# Refractive index and density of crystals of three elements

Let's look at 6 crystals of three elements. We use the unnamed code with PBEsol to calculate their refractive index and density, and the table sums them up.

```
crystal,structure,long-wavelength refractive index,density (g/cm³)
Pb2ClF3,R3m,1.917,6.819
BaSr3O4,Pm-3m,1.996,5.387
LiTaO3,R3c,2.258,7.460
GaAlN2,Pmc2_1,2.272,4.743
NaNbO3,R3m,2.307,4.398
TiSiO4,P2_1/c,2.430,4.287
```

The density runs from 4.287 g/cm³ for TiSiO4 up to 7.460 g/cm³ for LiTaO3. When the refractive index goes up, the density mostly goes down. One exception shows up with LiTaO3 and Pb2ClF3: LiTaO3 has the higher refractive index (2.258 against 1.917), and still its density is higher, 7.460 g/cm³ against 6.819 g/cm³. For LiTaO3 we find a refractive index of 2.258 and a density of 7.460 g/cm³. For GaAlN2 the refractive index is about the same, 2.272, but the density is clearly different, 4.743 g/cm³.